I ran r2SCAN+D3(BJ)-ATM calculations in the unnamed code for 18 crystals of four elements, and the table collects the resulting effective electron mass and electronic permittivity. All structures used here come from an earlier relaxation with r2SCAN. Unlike the other columns, the mean atomic mass does not depend on the calculations. It is given by the formula.

| crystal | structure | electron mass (mₑ) | electronic relative permittivity | mean atomic mass (u) |
|---|---|---|---|---|
| Ga2TeSeS | Cc | 0.41 | 6.07 | 75.62 |
| La2SiGeO7 | Cm | 0.55 | 3.27 | 44.59 |
| Ti2SiGeO8 | C2 | 3.90 | 2.57 | 27.04 |
| ZrSi3Ge2O12 | P1 | 0.59 | 2.71 | 28.48 |
| Sc2SiGeO7 | Cm | 2.17 | 3.45 | 27.51 |
| Ga2InAg3S6 | C2/m | 0.19 | 7.00 | 64.19 |
| Mg2SiSnN4 | P2_1 | 0.30 | 4.77 | 31.43 |
| BeAg2GeS4 | I-4 | 0.24 | 6.45 | 53.20 |
| YScSi2O7 | C2 | 1.92 | 3.22 | 27.46 |
| MgHfIn2O6 | P-3m1 | 0.33 | 4.35 | 52.84 |
| Na4SeSO8 | F222 | 0.64 | 2.29 | 23.64 |
| Mg2SiGeN4 | P2_1 | 0.32 | 4.35 | 25.67 |
| BaCdSO | Cmcm | 0.26 | 4.97 | 74.45 |
| GaCd2AgS4 | I-42m | 0.16 | 5.81 | 66.33 |
| Sc2AlInO6 | R3 | 0.51 | 4.09 | 32.77 |
| Si3Ge2SnN8 | Pm | 0.36 | 4.54 | 32.88 |
| Ga2SiGeO7 | Cm | 0.35 | 3.32 | 32.01 |
| Ti2SiGeO8 | Immm | 0.75 | 5.26 | 27.04 |

Of all the entries, Ti2SiGeO8 (C2) comes out with the largest effective electron mass (3.90 mₑ) and GaCd2AgS4 with the smallest (0.16 mₑ). Crystals with a larger effective electron mass tend to have a lower electronic permittivity, though this is a tendency rather than a strict rule. The trend does not hold everywhere. Ti2SiGeO8 (Immm) has a larger effective electron mass than Ga2SiGeO7 (0.75 mₑ vs. 0.35 mₑ), and still its electronic permittivity (5.26) is higher than that of Ga2SiGeO7 (3.32).